Table of density, formation energy and volume per atom for crystals that contain bismuth

Using VASP with PBEsol, the density, formation energy and volume per atom were calculated for 12 crystals that contain bismuth. The table shows the results. Unlike the other columns, the mean atomic mass is not calculated but taken from the formula.

<table>
<tr><th>crystal</th><th>density (g/cm³)</th><th>formation energy (eV/atom)</th><th>volume per atom (Å³)</th><th>mean atomic mass (u)</th></tr>
<tr><td>Cs2AgBiI6 (P4/mmm)</td><td>5.1</td><td>-0.993</td><td>43.400</td><td>134.41</td></tr>
<tr><td>Ge2SnPbBi4Te10 (P1)</td><td>7.3</td><td>-0.160</td><td>32.678</td><td>143.50</td></tr>
<tr><td>ZrCdBi2 (R-3m)</td><td>9.5</td><td>-0.071</td><td>27.226</td><td>155.40</td></tr>
<tr><td>SrHfBiSb5 (P4/mmm)</td><td>8.4</td><td>-0.234</td><td>26.681</td><td>135.49</td></tr>
<tr><td>InAu2Bi3 (P4/mmm)</td><td>12.6</td><td>0.051</td><td>24.921</td><td>189.28</td></tr>
<tr><td>CuAu3Bi4 (P2/m)</td><td>12.9</td><td>-0.023</td><td>24.005</td><td>186.30</td></tr>
<tr><td>Sr2TaBiO6 (P4/mmm)</td><td>7.2</td><td>-2.389</td><td>15.207</td><td>66.12</td></tr>
<tr><td>GaInBi2O6 (P-3m1)</td><td>7.8</td><td>-1.132</td><td>14.791</td><td>69.85</td></tr>
<tr><td>Fe12SnPbBi2 (P-6m2)</td><td>10.3</td><td>0.228</td><td>14.311</td><td>88.38</td></tr>
<tr><td>ZnAlCu12Bi2 (P-6m2)</td><td>9.6</td><td>0.087</td><td>13.724</td><td>79.55</td></tr>
<tr><td>Ca2ScBiO6 (P4/mmm)</td><td>5.2</td><td>-2.333</td><td>13.678</td><td>43.01</td></tr>
<tr><td>NiBiO3 (R3c)</td><td>9.4</td><td>-1.065</td><td>11.101</td><td>63.13</td></tr>
</table>

A higher mean atomic mass mostly goes with a larger volume per atom in this table. The tendency does not hold for InAu2Bi3 and Cs2AgBiI6: InAu2Bi3 has the higher mean atomic mass, 189.28 u against 134.41 u, but a smaller volume per atom, 24.921 Å³ against 43.400 Å³. For the 4 crystals that contain oxygen, the volume per atom averages 13.694 Å³. The other crystals average 25.868 Å³. For the volume per atom, the extremes are Cs2AgBiI6 at 43.400 Å³ and NiBiO3 at 11.101 Å³.